# Computed bulk modulus, lattice parameter a, lattice parameter b and Young's modulus for crystals of space group Fmm2 that contain arsenic

You'll find 9 crystals of space group Fmm2 that contain arsenic listed below together with their bulk modulus, lattice parameter a, lattice parameter b and Young's modulus, each calculated with PBE using the unnamed plane-wave code.

```
crystal,bulk modulus (GPa),a (Å),b (Å),Young's modulus (GPa)
Al2Ga2AsP3,76,7.871,7.8712,116
Al2Ga2As3P,68,8.033,8.0342,105
Ga3InAs2P2,64,8.099,8.1220,99
Al2Ga2SbAs3,59,8.287,8.2939,91
GaIn3As2P2,56,8.410,8.4398,79
Ga3InSb2As2,49,8.598,8.6306,74
Al2Ga2Sb3As,51,8.627,8.6318,78
Mg6BiSbAs2,38,8.845,9.3629,48
GaIn3Sb2As2,44,8.889,8.9386,60
```

The table suggests that the lattice parameter b tends to be smaller in crystals whose bulk modulus is higher, at least as a rule. Take Al2Ga2Sb3As and Ga3InSb2As2, which do not fit: the bulk modulus of Al2Ga2Sb3As is higher (51 GPa, against 49 GPa for Ga3InSb2As2), whilst its lattice parameter b is larger (8.6318 Å, against 8.6306 Å).